# Calculated minimum optical phonon frequency and formation energy of crystals that contain barium

For 9 crystals that contain barium, the minimum optical phonon frequency and formation energy were calculated with MACE-MPA-0 in MACE. The values are given below.

| crystal | min. optical phonon at Γ (cm⁻¹) | formation energy (eV/atom) |
|---|---|---|
| BaReBiSb (I4/mmm) | -98.9 | -0.009 |
| BaZrAl4Au4 (P4mm) | 36.5 | -0.513 |
| BaCa2PbS (P4/mmm) | -62.5 | -1.010 |
| BaMgBiCl (P4/nmm) | -25.6 | -1.156 |
| BaHf2PbS6 (P4/mmm) | -88.9 | -1.370 |
| Ba2SrSn3O9 (P-3m1) | -92.2 | -2.331 |
| Ba2ScBiO6 (P4/mmm) | 67.8 | -2.507 |
| BaSrHfSnO6 (P4_2/mmc) | -124.1 | -2.932 |
| BaCaHf2O6 (P4mm) | 67.8 | -3.482 |

No clear relation between the formation energy and the minimum optical phonon frequency is seen in this table. Imaginary phonon frequencies are recorded in the table with a negative sign. Any such entry shows that the structure is not stable in this form.